**The density, volume per atom and formation energy of crystals that contain titanium**

This table collects calculated values of density, volume per atom and formation energy for 9 crystals that contain titanium. The calculations used PBE as implemented in VASP 6.6.1.

\begin{tabular}{lrrrr}
\hline
crystal & structure & density (g/cm³) & volume per atom (Å³) & formation energy (eV/atom) \\
\hline
TiNbMo2 & P2/m & 8.396 & 16.450 & -0.06 \\
TiNiWMoGe8 & Pm & 8.207 & 16.312 & -0.09 \\
Ti4TaAlGa4 & C2/m & 7.061 & 15.950 & -0.39 \\
Ti3TaSi4 & Pmmm & 6.044 & 15.004 & -0.45 \\
HfTiMo2O8 & P2 & 5.837 & 12.951 & -2.46 \\
Na2TiWO6 & R3 & 5.327 & 11.649 & -2.42 \\
La2TiS2N2 & P-6m2 & 5.164 & 19.194 & -1.22 \\
BaCaTi2O6 & I4mm & 4.616 & 13.278 & -3.10 \\
TiCdSi2O7 & C2 & 4.208 & 11.783 & -2.55 \\
\hline
\end{tabular}

Among these crystals, TiNbMo2 reaches the highest density. The crystal with the lowest density is TiCdSi2O7. As a rule, a higher formation energy goes with a higher density, though the rule need not hold for every pair. One exception is La2TiS2N2. Its formation energy of -1.22 eV/atom exceeds the -2.46 eV/atom of HfTiMo2O8, but its density (5.164 g/cm³) is lower than that of HfTiMo2O8 (5.837 g/cm³). The 3 crystals that contain molybdenum have a mean density of 7.480 g/cm³. The others average 5.403 g/cm³.